Here we consider 9 crystals of space group P-3m1 and report their minimum direct gap and effective electron mass, which were calculated at the r2SCAN+rVV10 level with VASP 6.6.1. The calculations leave open whether all of these crystals can be made. Several exist, so far, only on paper.

| crystal | minimum direct gap (eV) | electron mass (mₑ) |
|---|---|---|
| LaLuAl2O6 | 4.33 | 0.39 |
| Rb2Al2Sb2O7 | 3.99 | 0.68 |
| Cs2Al2Sb2O7 | 3.98 | 0.69 |
| K2Al2Sb2O7 | 3.94 | 0.65 |
| Ga2Ge2O5 | 1.13 | 0.85 |
| Sc2Ge2Se5 | 0.95 | 0.28 |
| ZnCdTe2 | 0.60 | 0.15 |
| GeBi4Te6S | 0.58 | 0.26 |
| Ge2Sb2Se5 | 0.33 | 0.16 |

In most cases, a crystal with a larger effective electron mass than another also has a larger minimum direct gap. Among the departures from this tendency is Ga2Ge2O5. Its effective electron mass of 0.85 mₑ exceeds the 0.39 mₑ of LaLuAl2O6, whereas its minimum direct gap (1.13 eV) is smaller than the 4.33 eV found for LaLuAl2O6.